For 10 crystals of space group C222, the band gaps were computed at the PBEsol level in VASP 6.6.1 and are listed here. Structure relaxation had been done in advance, with PBE. The column for mean atomic mass came from the formula alone, not from the calculations.

```
crystal   mean atomic mass (u)  band gap (eV)
AuHgGe8                  97.86            0.0
Zr3HfO8                  48.35            3.9
AuPtSn8                 134.17            0.0
W2MoSi6                  70.24            0.0
Cr2MoGe6                 70.64            0.0
Sn2CO6                   38.38            1.6
Si2CO6                   18.24            5.7
Zr3TiO8                  37.46            2.9
Ge2CO6                   28.14            3.0
ZnPtSn8                 121.01            0.0
```

As a tendency, a higher mean atomic mass went with a smaller band gap in this table. The trend did not hold for Zr3HfO8 and Zr3TiO8: Zr3HfO8 had the higher mean atomic mass (48.35 u, against 37.46 u for Zr3TiO8), but its band gap, 3.9 eV, was larger than that of Zr3TiO8, 2.9 eV. Taking only the 5 crystals that contain oxygen gave a mean band gap of 3.4 eV. The other crystals averaged 0.0 eV. With PBEsol, calculated band gaps usually come out smaller than measured values.